## Crystals that contain silicon: mean nearest-neighbour distance and density

Calculated values (PET-OMat-S, UPET 0.3.1) of the mean nearest-neighbour distance and density are tabulated for 16 crystals that contain silicon. The column of mean atomic mass was obtained from the formula alone.

| crystal | mean nearest-neighbour distance (Å) | mean atomic mass (u) | density (g/cm³) |
|---|---|---|---|
| TaSi (Amm2) | 2.668 | 105 | 10.78 |
| HfPd6Si3Ge3 (P-6m2) | 2.531 | 86 | 8.84 |
| HfWSi4 (Amm2) | 2.571 | 79 | 8.64 |
| Pd7IrSi6Ge2 (Pm) | 2.456 | 78 | 8.44 |
| Ni4SiGe3 (R3) | 2.407 | 60 | 7.82 |
| VMn2Si (Heusler) | 2.458 | 47 | 6.86 |
| TaSiGe2 (P3m1) | 2.442 | 89 | 6.45 |
| LaNi2Si2 (Fmmm) | 2.512 | 62 | 6.35 |
| ZrNb3Si4 (Pm) | 2.540 | 60 | 6.23 |
| ZnGa6SiN8 (P-42m) | 1.888 | 39 | 5.64 |
| Co3Pd2Si10 (R-3m) | 2.343 | 45 | 5.26 |
| GaSi (I-4m2) | 2.631 | 49 | 4.71 |
| Si2Ge2SnC (P3m1) | 2.249 | 55 | 4.60 |
| ZnCdSi4O10 (Amm2) | 1.754 | 28 | 4.50 |
| Si3SnC2 (P3m1) | 1.997 | 38 | 3.95 |
| Na2SiO3 (Cmc2_1) | 1.864 | 20 | 2.54 |

The mean atomic mass and the mean nearest-neighbour distance tend to increase together. Against the tendency, the mean nearest-neighbour distance of TaSiGe2 is smaller than that of GaSi (2.442 Å against 2.631 Å), although TaSiGe2 has the higher mean atomic mass (89 u against 49 u). TaSi has the largest mean nearest-neighbour distance (2.668 Å) and ZnCdSi4O10 the smallest mean nearest-neighbour distance (1.754 Å).

It is not shown by these calculations that all of the crystals can be made. Some exist only on paper.